A comparison of band gaps in crystals of space group P-4m2 that contain selenium

Using GPAW with PBE, the band gaps were calculated for 15 crystals of space group P-4m2 that contain selenium, and the results are collected in the table below. The column with the mean atomic mass follows from the formula alone and is not a calculated result.

```
crystal,band gap (eV),mean atomic mass (u)
HfMoSe4,0.000,98
InCuSe2,0.000,84
YVSe2O2,0.000,55
MgCu2Se2,0.000,62
HgPbSe2,0.178,141
CdSnSe2,0.302,97
Pb2TeSe,0.389,155
Cd4Te3Se,0.507,114
ZnCdSe2,0.709,84
Cd2SeS,0.712,84
CdPbSe2,0.743,119
Zn4Te3Se,0.990,90
Be2TeSe,1.902,56
K3NaSe2,1.987,50
Mg4Te3Se,2.150,70
```

YVSe2O2 and Be2TeSe are almost equal in mean atomic mass, at 55 u and 56 u, yet they differ clearly in band gap, which is 0.000 eV for YVSe2O2 and 1.902 eV for Be2TeSe. The mean atomic mass and the band gap do not seem to be related in any clear way for these crystals.